Films that contain manganese compared by density of states near the Fermi level and net spin moment per atom

Below are PBEsol values of density of states near the Fermi level and net spin moment per atom for 17 films that contain manganese, obtained with VASP 6.6.1.

| crystal | crystal structure | film | DOS within 0.2 eV of the Fermi level (states/eV per atom) | net moment per atom (μB) |
|---|---|---|---|---|
| MnTe(110) | rock salt | 7.9 Å | 0.787 | 2.262 |
| MnFeNiPd(110) | Pmm2 | 4.3 Å | 0.936 | 2.042 |
| MnFe5(100) | C2/m | 13.6 Å | 1.149 | 1.965 |
| Mn2ZnNi(110) | P4/mmm | 8.2 Å | 0.679 | 1.951 |
| Mn3Co2O5(001) | – | 11 Å, Co at the surface | 0.618 | 1.802 |
| Mn2GaB(010) | Pmn2_1 | 6.5 Å | 0.555 | 1.074 |
| MnCoP(010) | Pnma | 5.1 Å | 0.656 | 1.002 |
| MnSn2(101) | I4/mcm | 4.1 Å | 0.692 | 0.974 |
| MnSi(001) | P2_13 | 6.7 Å | 0.602 | 0.849 |
| YMnAl(100) | P4/nmm | 8.4 Å | 0.887 | 0.806 |
| BaMn2P2(101) | – | 11 Å, P at the surface | 0.696 | 0.738 |
| Ba3Mn6As2P4(101) | – | 11 Å, As at the surface | 0.713 | 0.731 |
| NbMn(010) | Cmmm | 6.7 Å | 1.087 | 0.540 |
| MnCoS2(10-10) | P-3m1 | 11.3 Å | 0.629 | 0.507 |
| MnFeP2(010) | Pmn2_1 | 10.4 Å | 0.819 | 0.477 |
| Mn2Al3B10(10-11) | – | 10 Å, Mn at the surface | 0.297 | 0.405 |
| V2MnCo(110) | P4/mmm | 8.1 Å | 0.924 | 0.107 |

The net spin moment per atom ranges from 0.107 μB for V2MnCo(110) to 2.262 μB for MnTe(110). No clear trend links the net spin moment per atom to the density of states near the Fermi level for these crystals. Similar net spin moment per atom (1.965 μB for MnFe5(100), 1.951 μB for Mn2ZnNi(110)) does not imply similar density of states near the Fermi level here: 1.149 states/eV per atom against 0.679 states/eV per atom.